For 8 crystals of space group Pm, the table lists effective hole mass and minimum direct gap as calculated at the PBE level in CP2K. I took the structures from an earlier relaxation at the LDA level.

\begin{tabular}{lrr}
\hline
crystal & hole mass (mₑ) & minimum direct gap (eV) \\
\hline
Cd8Se7S & 0.2 & 0.8 \\
GaIn5P6 & 0.2 & 0.8 \\
Ga2AsP & 0.2 & 1.2 \\
Ta2NbVO10 & 1.9 & 1.3 \\
TaVO5 & 1.9 & 1.3 \\
Hf3GeSn4N8 & 0.6 & 1.7 \\
TaSbO5 & 2.1 & 2.1 \\
TaNbO5 & 2.0 & 2.9 \\
\hline
\end{tabular}

Where the effective hole mass is larger, the minimum direct gap tends to be larger too. Ta2NbVO10 and Hf3GeSn4N8 go against this: Ta2NbVO10 has the larger effective hole mass of the two (1.9 mₑ against 0.6 mₑ), yet its minimum direct gap is smaller (1.3 eV against 1.7 eV). The 4 crystals that contain tantalum have a mean minimum direct gap of 1.9 eV, against 1.1 eV for the others.